Computed maximum atomic spin moment and maximum gap near the Fermi level of point defects in crystals that contain silicon

The table lists maximum atomic spin moment and maximum gap near the Fermi level for 8 point defects in crystals that contain silicon. I calculated every value with HISS, running the unnamed code. The crystal structures were relaxed with r2SCAN before these calculations.

| crystal | crystal structure | defect | max. spin moment of an atom (μB) | max. gap near the Fermi level (eV) |
|---|---|---|---|---|
| MgSiN2 | Pna2_1 | B-doped, cell of 32 atoms | 0.459 | 4.74 |
| Si3N4 | P31c | Zn-doped, cell of 28 atoms | 0.589 | 4.69 |
| SiO2 | P3_221 | Bi-doped, cell of 27 atoms | 0.338 | 4.42 |
| SrSiO3 | C2/c | B-doped, cell of 30 atoms | 0.385 | 3.84 |
| SiC | P6_3mc | Cr-doped, cell of 48 atoms | 2.005 | 2.89 |
| SiBiTe3 | – | Te-on-Bi antisite, sheet, cell of 30 atoms | 0.365 | 1.27 |
| YSiTe3 | – | Y vacancy, sheet, cell of 39 atoms | 0.289 | 1.23 |
| SiGe3Sn2N8 | R3m | Ge vacancy, cell of 27 atoms | 0.664 | 0.68 |

For these crystals, the maximum atomic spin moment does not follow the maximum gap near the Fermi level in any obvious way. Of all the crystals here, Cr-doped SiC has the largest maximum atomic spin moment (2.005 μB) and the Y vacancy in YSiTe3 the smallest (0.289 μB).